# Crystals of four elements: minimum direct gaps

WC calculations in GPAW gave the minimum direct gaps listed here for 13 crystals of four elements. The geometries used here were relaxed with PBEsol beforehand. The mean atomic mass follows from the formula alone and was not calculated.

\begin{tabular}{lrr}
\hline
crystal & minimum direct gap (eV) & mean atomic mass (u) \\
\hline
Ga3SbAsP (Imm2) & 0.3 & 73 \\
Ba2ZrHfO6 (P4/mmm) & 3.4 & 64 \\
SrCaHf2O6 (P4/mmm) & 3.6 & 58 \\
Ba2ZrSnO6 (P4/mmm) & 2.6 & 58 \\
Sr2HfSnO6 (I4/m) & 4.2 & 57 \\
Sr2TaGaO6 (I4/m) & 4.1 & 52 \\
Rb3TaNb2O9 (Cm) & 2.6 & 51 \\
MgCdSn2O6 (R3) & 1.8 & 47 \\
Rb2Al2Sb2O7 (P-3m1) & 3.6 & 45 \\
LuYSi2O7 (C2) & 4.8 & 39 \\
V2SbAsO8 (P1) & 1.3 & 36 \\
Ca2TiSnO6 (I4/m) & 3.2 & 34 \\
AlBPN (R3m) & 1.6 & 21 \\
\hline
\end{tabular}

Of all entries, LuYSi2O7 has the largest minimum direct gap (4.8 eV) and Ga3SbAsP the smallest minimum direct gap (0.3 eV). There is no clear link between mean atomic mass and minimum direct gap here. The minimum direct gap averages 1.7 eV among the 3 crystals that contain antimony and 3.2 eV among the rest.